This table gives the minimum direct gaps for 6 crystals of space group P6_3/mmc. The values come from calculations with rSCAN, done in GPAW. All structures had first been relaxed with r2SCAN+D3(BJ). The mean atomic mass is not a result of the calculations. It follows from the formula.

```
crystal  minimum direct gap (eV)  mean atomic mass (u)
GaTe                       1.119                    99
InTe                       0.772                   121
GaS                        2.206                    51
CdSe                       0.924                    96
InSe                       0.826                    97
InS                        1.238                    73
```

In most cases, a larger minimum direct gap goes with a lower mean atomic mass. Compare GaTe with CdSe. The minimum direct gap is larger for GaTe (1.119 eV) than for CdSe (0.924 eV). Still, the mean atomic mass of GaTe is higher, at 99 u against 96 u. Consider InS 1.238 eV, InSe 0.826 eV, InTe 0.772 eV. Only one element changes, going down its group. The minimum direct gap drops each time. If only the 3 crystals that contain indium are counted, the mean minimum direct gap is 0.945 eV. The other crystals give a mean of 1.416 eV.